The 11 films that contain phosphorus in the table below are compared by their ionisation energy, band gap and electron affinity, which were computed with VASP at the HSEsol level. The geometries were not relaxed as part of these calculations, but had been relaxed beforehand with r2SCAN.

| crystal | crystal structure | film | ionisation energy (eV) | band gap (eV) | electron affinity (eV) |
|---|---|---|---|---|---|
| Na3P(10-10) | P6_3/mmc | 4.3 Å | 2.50 | 0.49 | 2.010 |
| In3SbAsP(100) | Imm2 | 8.9 Å | 5.15 | 1.25 | 3.898 |
| Al4InSb4P(100) | I-4 | 14.4 Å | 5.30 | 0.89 | 4.412 |
| AlGeP(11-20) | P3m1 | 7.8 Å | 5.46 | 1.02 | 4.443 |
| GaIn2AsP2(010) | Cc | 6.2 Å | 5.70 | 1.09 | 4.613 |
| Al3AsPN(11-20) | P3m1 | 5.5 Å | 5.75 | 1.37 | 4.377 |
| AlGa2In2P5(11-20) | R3m | 7.9 Å | 5.85 | 1.97 | 3.884 |
| Ga2AsP(11-20) | R3m | 3.9 Å | 5.90 | 2.42 | 3.479 |
| AlGa4P5(11-20) | R3m | 5.8 Å | 5.96 | 1.06 | 4.897 |
| Al3As2P(11-20) | P3m1 | 7.9 Å | 6.00 | 1.91 | 4.083 |
| Al3In2P5(11-20) | R3m | 8.0 Å | 6.00 | 2.04 | 3.960 |

There is a tendency in the table for a larger band gap to go together with a higher ionisation energy, even if not every crystal fits it. Not all crystals fit this pattern, as the case of Al3AsPN(11-20) and AlGa4P5(11-20) shows: the band gap of Al3AsPN(11-20) is larger (1.37 eV against 1.06 eV), while its ionisation energy is lower (5.75 eV against 5.96 eV). Another case that goes against the trend involves Ga2AsP(11-20) and Al3As2P(11-20), where the band gap of Ga2AsP(11-20) (2.42 eV) is larger than that of Al3As2P(11-20) (1.91 eV), while the ionisation energy of Ga2AsP(11-20), at 5.90 eV, is lower than that of Al3As2P(11-20), at 6.00 eV. If the table is split into the 7 crystals that contain aluminium and the others, the mean ionisation energy is 5.76 eV for the first group and 4.81 eV for the second.